For 13 point defects in crystals that contain tin, the maximum shift of a host atom and outward shift of the neighbours were computed at the GFN1-xTB level in tblite 0.8.0 and are listed here.

```
crystal	crystal structure	defect	max. shift of a host atom (Å)	mean outward shift of neighbours (Å)
Si3GeSnC3	P3m1	Si vacancy (next to 4 C), cell of 31 atoms	0.263	0.19
Si2Sn3	R-3m	Si vacancy (next to 4 Sn), cell of 29 atoms	1.562	-0.47
Si2GeSn	P3m1	Sn-on-Si antisite (next to 3 Ge and 1 Si), cell of 32 atoms	0.221	0.16
Si2Ge3Sn	I-4m2	Ge-on-Si antisite, cell of 30 atoms	0.043	0.03
Si3Ge2Sn	Imm2	Si vacancy (site 3 of 3), cell of 29 atoms	1.724	-0.50
SiGe7Sn4	P3m1	Sn-on-Ge antisite (site 1 of 7), cell of 36 atoms	0.181	0.17
Si3Sn2	R3m	Si vacancy (site 2 of 6), cell of 29 atoms	0.657	-0.64
SiGe2Sn	P3m1	Sn vacancy, cell of 35 atoms	0.946	-0.68
SiGe4Sn3	Cm	Sn vacancy (site 2 of 3), cell of 31 atoms	0.642	-0.32
SiGe4Sn	P3m1	Sn-on-Si antisite, cell of 54 atoms	0.205	0.17
Si4GeSn5	R3m	Si vacancy (next to 3 Ge and 1 Sn), cell of 29 atoms	1.708	-0.44
Si5SnC6	Pm	C vacancy (site 5 of 6), cell of 23 atoms	0.314	-0.17
Si7GeSn4	Pm	Si vacancy (site 5 of 7), cell of 23 atoms	0.715	-0.58
```

The outward shift of the neighbours ranged from −0.68 Å for the Sn vacancy in SiGe2Sn to 0.19 Å for the Si vacancy in Si3GeSnC3. On the whole, the maximum shift of a host atom tended to be smaller where the outward shift of the neighbours was larger. The trend did not hold for the Si vacancy in Si3GeSnC3 and the Ge-on-Si antisite in Si2Ge3Sn: the Si vacancy in Si3GeSnC3 had the larger outward shift of the neighbours (0.19 Å, against 0.03 Å for the Ge-on-Si antisite in Si2Ge3Sn), but its maximum shift of a host atom, 0.263 Å, was larger than that of the Ge-on-Si antisite in Si2Ge3Sn, 0.043 Å.